# Films with (111) faces: density of states near the Fermi level and work function

For 15 films with (111) faces, the table gives density of states near the Fermi level and work function. Everything in it was computed with PBEsol in GPAW.

| crystal | crystal structure | film | DOS within 0.2 eV of the Fermi level (states/eV per atom) | work function (eV) |
|---|---|---|---|---|
| CuAg(111) | – | 9 Å, Cu at the surface | 0.300 | 4.61 |
| Ag(111) | fcc | 7.0 Å | 0.303 | 4.55 |
| Cu(111) | – | 10 Å, Cu at the surface | 0.316 | 4.92 |
| Li4Zn3Al(111) | – | 14 Å, Al at the surface | 0.338 | 4.27 |
| Li5Al9In6(111) | – | 12 Å, In at the surface | 0.390 | 3.95 |
| Al2In4Au3(111) | – | 11 Å, Al at the surface | 0.393 | 4.35 |
| LiZn(111) | – | 14 Å, Zn at the surface | 0.402 | 4.07 |
| NiAs2(111) | – | 10 Å, As at the surface | 0.436 | 4.81 |
| Sn(111) | fcc | 10.9 Å | 0.550 | 4.22 |
| Mg3Cd(111) | Cu3Au type | 7.6 Å | 0.560 | 3.92 |
| IrSi2(111) | – | 10 Å, Si at the surface | 0.595 | 5.12 |
| Ni3Sb2As4(111) | – | 10 Å, Sb at the surface | 0.642 | 4.51 |
| LaMgPt2(111) | – | 9 Å, Pt at the surface | 0.655 | 4.02 |
| MgScAl2(111) | – | 8 Å, Al at the surface | 0.916 | 3.97 |
| AuPd2(111) | – | 13 Å, Au at the surface | 1.345 | 5.30 |

The work function and the density of states near the Fermi level don't appear to be related in any obvious way here. With 3.95 eV and 3.97 eV, Li5Al9In6(111) and MgScAl2(111) are almost level in work function. Their density of states near the Fermi level is another matter: 0.390 states/eV per atom against 0.916 states/eV per atom. AuPd2(111) has the highest density of states near the Fermi level in the table (1.345 states/eV per atom), and CuAg(111) has the lowest density of states near the Fermi level (0.300 states/eV per atom).